### Platinum vacancies: maximum shift of a host atom and gap between filled and empty levels

The following table contains calculated values of maximum shift of a host atom and gap between filled and empty levels for 10 platinum vacancies. The calculations were carried out in VASP with PBE.

\begin{tabular}{lrrrr}
\hline
crystal & crystal structure & defect & max. shift of a host atom (Å) & gap between filled and empty levels (eV) \\
\hline
YPtBi & half-Heusler & Pt vacancy, cell of 23 atoms & 0.07 & 0.000 \\
Rb2PtS2 & Immm & Pt vacancy, cell of 34 atoms & 0.38 & 0.000 \\
V6PtSi & Pm-3 & Pt vacancy, cell of 31 atoms & 0.06 & 0.000 \\
ZrPtSi & Pnma & Pt vacancy, cell of 23 atoms & 0.11 & 0.000 \\
Rb2PtBr6 & Fm-3m & Pt vacancy, cell of 35 atoms & 0.16 & 0.000 \\
PtS2 & – & Pt vacancy, sheet, cell of 35 atoms & 0.12 & 0.133 \\
Na2PtC2 & P-3m1 & Pt vacancy, cell of 29 atoms & 0.13 & 0.495 \\
TiPtSi & I-4m2 & Pt vacancy, −0.8\% biaxial strain in the (001) plane, cell of 23 atoms & 0.28 & 0.597 \\
CsPt2Se3 & R-3m & Pt vacancy (6-fold site), cell of 23 atoms & 0.91 & 0.812 \\
RbKPt4Se6 & R3m & Pt vacancy (6-fold site), cell of 23 atoms & 0.95 & 0.847 \\
\hline
\end{tabular}

A larger gap between filled and empty levels mostly goes with a larger maximum shift of a host atom in this table, but not in every case. An exception to this tendency is formed by the Pt vacancy in PtS2 and the Pt vacancy in Rb2PtS2. The gap between filled and empty levels of the Pt vacancy in PtS2 is larger (0.133 eV against 0.000 eV), yet its maximum shift of a host atom (0.12 Å) is smaller than that of the Pt vacancy in Rb2PtS2 (0.38 Å).